This table covers 10 crystals of space group Pnma. For each it gives bulk modulus, Young's modulus and band gap, as calculated with PBEsol using the unnamed code.

```
crystal  bulk modulus (GPa)  Young's modulus (GPa)  band gap (eV)
HfPtSi               207.09                    284          0.000
TiPtSi               205.65                    270          0.000
Y2O3                 157.64                    193          2.669
CrP                  221.24                    367          0.000
IrGe                 191.66                    171          0.000
ZrPtSi               199.95                    281          0.000
Sc2O3                186.21                    213          2.296
BaZrS3                55.30                     80          0.590
GdScO3               175.05                    219          3.283
CsSnCl3               17.08                     20          3.017
```

Crystals with a higher bulk modulus mostly have a higher Young's modulus too. IrGe and GdScO3 go against this. The bulk modulus of IrGe is higher, 191.66 GPa against 175.05 GPa. Yet its Young's modulus is lower, 171 GPa against 219 GPa. At 367 GPa, the Young's modulus of CrP is the highest here. The Young's modulus of CsSnCl3, 20 GPa, is the lowest. Crystals that contain silicon, 3 of them, have a mean Young's modulus of 278 GPa. The remaining ones have a mean of 180 GPa. Along TiPtSi 270 GPa, ZrPtSi 281 GPa, HfPtSi 284 GPa, one element is replaced by the next one down its group. The Young's modulus goes up each time.